**Band gap, maximum zone-centre phonon frequency without LO shift and lattice parameter a in a set of crystals of space group P-4m2**

This table collects RPBE+D3 results for the band gap, maximum zone-centre phonon frequency without LO shift and lattice parameter a of 8 crystals of space group P-4m2. I performed the calculations with VASP 6.6.1. I list the mean atomic mass for reference. It follows from the chemical formula rather than from the calculations.

| crystal | band gap (eV) | max. phonon at Γ, no LO shift (cm⁻¹) | a (Å) | mean atomic mass (u) |
|---|---|---|---|---|
| In2SbAs | 0.000 | 189 | 4.52 | 106.58 |
| Ga2SbAs | 0.000 | 228 | 4.22 | 84.03 |
| InAlSb2 | 0.466 | 307 | 4.52 | 96.33 |
| B2SbAs | 0.858 | 664 | 3.56 | 54.58 |
| InBP2 | 0.199 | 638 | 3.58 | 46.89 |
| GaBP2 | 0.431 | 673 | 3.49 | 35.62 |
| AlBP2 | 0.749 | 665 | 3.49 | 24.93 |
| Al2SbAs | 0.787 | 357 | 4.21 | 62.66 |

As a rule, though not without exceptions, the crystals with a higher maximum zone-centre phonon frequency without LO shift are those whose lattice parameter a is smaller. An exception: InAlSb2 has a higher maximum zone-centre phonon frequency without LO shift than Ga2SbAs (307 cm⁻¹ against 228 cm⁻¹), yet its lattice parameter a of 4.52 Å is larger than the 4.22 Å of Ga2SbAs. The maximum zone-centre phonon frequency without LO shift ranges from 189 cm⁻¹ for In2SbAs to 673 cm⁻¹ for GaBP2. Along the series B2SbAs 664 cm⁻¹, Al2SbAs 357 cm⁻¹, Ga2SbAs 228 cm⁻¹, In2SbAs 189 cm⁻¹, the maximum zone-centre phonon frequency without LO shift falls at every step. The mean maximum zone-centre phonon frequency without LO shift is 660 cm⁻¹ for the 4 crystals that contain boron and 270 cm⁻¹ for those that do not.